Using r2SCAN-L in VASP, we obtain the density and formation energy of 13 crystals that contain vanadium. The table below lists the results.

| crystal | density (g/cm³) | formation energy (eV/atom) |
|---|---|---|
| V7Pt (Im-3m) | 8.49 | −0.21 |
| Ta2VMo3 (P4/mmm) | 12.07 | −0.14 |
| V7Cu (Im-3m) | 6.64 | 0.06 |
| V7Ru (Im-3m) | 7.13 | −0.16 |
| HfV2SiC4 (P3m1) | 6.10 | −0.12 |
| VMoSi2C4 (P3m1) | 4.66 | 0.00 |
| VMoN2 (P312) | 7.73 | −0.85 |
| Hf3VCo4 (Im-3m) | 11.39 | −0.36 |
| NbV3C4 (Pm-3m) | 6.31 | −0.53 |
| ZrV3C4 (Pm-3m) | 6.01 | −0.50 |
| TaV3C4 (Pm-3m) | 8.19 | −0.55 |
| TaVGe (I4/mmm) | 10.31 | −0.09 |
| VWSi2C4 (P3m1) | 6.29 | 0.02 |

Across the table, the formation energy gives no clear indication of the density. The formation energy ranges from −0.85 eV/atom for VMoN2 to 0.06 eV/atom for V7Cu.